For 9 crystals of space group Pmma, the table gives the formation energy, density of states near the Fermi level, mean nearest-neighbour distance and density as calculated with PBEsol using VASP.

```json
[
  {"crystal": "Nb3V", "formation energy (eV/atom)": 0.04, "DOS within 0.2 eV of the Fermi level (states/eV per atom)": 1.427, "mean nearest-neighbour distance (Å)": 2.6980, "density (g/cm³)": 8.34},
  {"crystal": "LuInCo2", "formation energy (eV/atom)": -0.26, "DOS within 0.2 eV of the Fermi level (states/eV per atom)": 1.292, "mean nearest-neighbour distance (Å)": 2.5104, "density (g/cm³)": 10.19},
  {"crystal": "LiNb", "formation energy (eV/atom)": 0.49, "DOS within 0.2 eV of the Fermi level (states/eV per atom)": 0.840, "mean nearest-neighbour distance (Å)": 2.6130, "density (g/cm³)": 4.85},
  {"crystal": "NbWCO", "formation energy (eV/atom)": -0.68, "DOS within 0.2 eV of the Fermi level (states/eV per atom)": 0.507, "mean nearest-neighbour distance (Å)": 2.0936, "density (g/cm³)": 11.62},
  {"crystal": "CoAuSn2", "formation energy (eV/atom)": -0.16, "DOS within 0.2 eV of the Fermi level (states/eV per atom)": 0.502, "mean nearest-neighbour distance (Å)": 2.5671, "density (g/cm³)": 10.68},
  {"crystal": "HfTiGe2", "formation energy (eV/atom)": -0.52, "DOS within 0.2 eV of the Fermi level (states/eV per atom)": 0.487, "mean nearest-neighbour distance (Å)": 2.6758, "density (g/cm³)": 9.13},
  {"crystal": "VMoN2", "formation energy (eV/atom)": -0.95, "DOS within 0.2 eV of the Fermi level (states/eV per atom)": 0.481, "mean nearest-neighbour distance (Å)": 2.0893, "density (g/cm³)": 7.94},
  {"crystal": "NbMoN2", "formation energy (eV/atom)": -0.95, "DOS within 0.2 eV of the Fermi level (states/eV per atom)": 0.437, "mean nearest-neighbour distance (Å)": 2.1824, "density (g/cm³)": 8.84},
  {"crystal": "Pd2SiGe", "formation energy (eV/atom)": -0.50, "DOS within 0.2 eV of the Fermi level (states/eV per atom)": 0.245, "mean nearest-neighbour distance (Å)": 2.5289, "density (g/cm³)": 8.87}
]
```

Where the mean nearest-neighbour distance is larger, the formation energy is usually higher as well. One exception is HfTiGe2. It has a larger mean nearest-neighbour distance than LuInCo2, 2.6758 Å against 2.5104 Å, but a lower formation energy, −0.52 eV/atom against −0.26 eV/atom. Nb3V has the largest mean nearest-neighbour distance in the table (2.6980 Å). The smallest belongs to VMoN2 (2.0893 Å).